Listed here are 11 crystals of space group C2/m that contain oxygen together with their minimum direct gaps, which were computed with PBE using CP2K 2026.2. Each structure entered these calculations after a prior relaxation with PBEsol. Unlike the other columns, the mean atomic mass is derived from the formula rather than calculated.

\begin{tabular}{lrr}
\hline
crystal & minimum direct gap (eV) & mean atomic mass (u) \\
\hline
ZrSiO4 & 4.420 & 30.55 \\
YScO3 & 3.846 & 36.37 \\
LaYO3 & 4.213 & 55.16 \\
HgSiO3 & 0.653 & 55.33 \\
ScGaCu2O4 & 1.286 & 38.22 \\
Ca2TiPtO6 & 1.189 & 41.91 \\
Ti3SiO8 & 1.456 & 24.97 \\
ScAlCu2O4 & 1.968 & 32.88 \\
ScInCu2O4 & 1.144 & 43.86 \\
ZrHfO4 & 4.478 & 55.62 \\
Y5ScTa2O14 & 3.509 & 48.88 \\
\hline
\end{tabular}

The mean atomic mass and the minimum direct gap show no clear relation to each other in this table.